Calculated degree of spin polarisation near the Fermi level, maximum atomic spin moment and density of states near the Fermi level for 8 crystals of space group Pmm2. Method PBEsol, program SIESTA 5.4.2.

| crystal | degree of spin polarisation (%) | max. spin moment of an atom (μB) | DOS within 0.2 eV of the Fermi level (states/eV per atom) |
|---|---|---|---|
| Co3Ni2Ru3 | 2.78 | 0.69 | 1.35 |
| Mn2Cu2GeSb | 3.64 | 3.23 | 0.60 |
| VAuSeO | 34.38 | 0.87 | 0.56 |
| Fe4Ni2PdPt | 53.63 | 2.89 | 0.73 |
| Co3Ag3Sn2 | 66.03 | 1.42 | 1.15 |
| CoCu | 68.58 | 1.56 | 1.07 |
| FeNi6Pt | 69.96 | 2.83 | 1.25 |
| VPb2SbO6 | 80.82 | 1.12 | 0.30 |

Range of density of states near the Fermi level: from 0.30 states/eV per atom for VPb2SbO6 to 1.35 states/eV per atom for Co3Ni2Ru3. Checked degree of spin polarisation near the Fermi level against density of states near the Fermi level: no clear connection in these data. Calculations like these say nothing about whether each crystal can actually be made. Some of them exist only on paper.